### Calculated mean nearest-neighbour distance and surface energy for films with (311) faces

This page collects 7 films with (311) faces together with their mean nearest-neighbour distance and surface energy, which we calculated with r2SCAN using VASP.

```json
[
  {"crystal": "Mg(311)", "crystal structure": "fcc", "film": "6.8 Å", "mean nearest-neighbour distance (Å)": 3.07, "surface energy (J/m²)": 0.8},
  {"crystal": "Mg2Si(311)", "crystal structure": "antifluorite", "film": "11.4 Å", "mean nearest-neighbour distance (Å)": 2.59, "surface energy (J/m²)": 1.3},
  {"crystal": "Al2Pd(311)", "crystal structure": "antifluorite", "film": "8.9 Å", "mean nearest-neighbour distance (Å)": 2.50, "surface energy (J/m²)": 1.7},
  {"crystal": "Cu3Pt(311)", "crystal structure": "Cu3Au type", "film": "5.5 Å", "mean nearest-neighbour distance (Å)": 2.51, "surface energy (J/m²)": 1.9},
  {"crystal": "Pt(311)", "crystal structure": "fcc", "film": "7.1 Å", "mean nearest-neighbour distance (Å)": 2.67, "surface energy (J/m²)": 2.0},
  {"crystal": "SrB6(311)", "crystal structure": "Pm-3m", "film": "5.0 Å", "mean nearest-neighbour distance (Å)": 1.83, "surface energy (J/m²)": 2.3},
  {"crystal": "Ta(311)", "crystal structure": "bcc", "film": "5.4 Å", "mean nearest-neighbour distance (Å)": 2.68, "surface energy (J/m²)": 3.0}
]
```

No clear trend links the surface energy to the mean nearest-neighbour distance in the data shown here. Of all the crystals in the table, Mg(311) has the largest mean nearest-neighbour distance at 3.07 Å, while SrB6(311) has the smallest at 1.83 Å.